Using vdW-DF-C09 as implemented in SIESTA, we computed the mean nearest-neighbour distance, band gap, formation energy and density of 8 crystals that contain germanium, and the table shows them side by side.

| crystal | mean nearest-neighbour distance (Å) | band gap (eV) | formation energy (eV/atom) | density (g/cm³) |
|---|---|---|---|---|
| Ge2SnPb2C (P3m1) | 2.54 | 0.00 | 0.7391 | 7.564 |
| ZrGe2SnO8 (C222) | 1.95 | 1.63 | -2.1602 | 5.250 |
| GeSnO2 (I4mm) | 2.14 | 0.47 | -1.3279 | 5.818 |
| Ge4Sn7C3 (R3m) | 2.41 | 0.00 | 0.5771 | 5.826 |
| ScGeSbTe4 (R3m) | 2.92 | 0.00 | -0.5178 | 5.955 |
| Mo3Ge2Sn2C3 (P3m1) | 2.24 | 0.00 | 0.4939 | 6.675 |
| GeBi2Te3Se (R3m) | 3.01 | 0.33 | -0.2541 | 7.292 |
| Ge2SiN4 (R3m) | 1.88 | 1.72 | -0.5764 | 5.635 |

Sorting the table by band gap reveals a broad trend: crystals with a larger band gap mostly have a lower formation energy. GeBi2Te3Se and ScGeSbTe4 do not fit the pattern. The band gap of GeBi2Te3Se, 0.33 eV, is larger than that of ScGeSbTe4, 0.00 eV, but its formation energy is higher: -0.2541 eV/atom versus -0.5178 eV/atom.